For 8 films with (111) faces, the minimum direct gap, ionisation energy and electron affinity were calculated with HSE06 using VASP, and the results are collected in the table below. The geometries used here were obtained from an earlier relaxation with PBE.

```
crystal,crystal structure,film,minimum direct gap (eV),ionisation energy (eV),electron affinity (eV)
BaF2(111),fluorite,14.5 Å,7.78,8.74,0.98
Sr3H2F4(111),–,"10 Å, H at the surface",5.92,6.40,1.05
Sr3Cl2F4(111),–,"10 Å, Cl at the surface",6.79,9.60,2.81
Si(111),diamond,"15.8 Å, H-capped",2.37,5.13,3.55
Cu2O(111),Pn-3m,10.0 Å,1.85,5.73,3.88
Sr3H4Cl2(111),–,"10 Å, Cl at the surface",4.51,7.08,4.00
Sr3H4Br2(111),–,"10 Å, Br at the surface",4.43,7.32,4.32
MgTe2(111),Pa-3,12.3 Å,1.39,6.06,4.68
```

As a rule, though not in every case, the minimum direct gap is larger where the ionisation energy is higher. The tendency does not hold for Sr3H4Br2(111) and Sr3H2F4(111). The ionisation energy is 7.32 eV for Sr3H4Br2(111) and 6.40 eV for Sr3H2F4(111), while the minimum direct gap is 4.43 eV and 5.92 eV respectively, so the minimum direct gap of Sr3H4Br2(111) is smaller. The 3 crystals that contain fluorine have a mean ionisation energy of 8.25 eV, compared with 6.26 eV for the rest.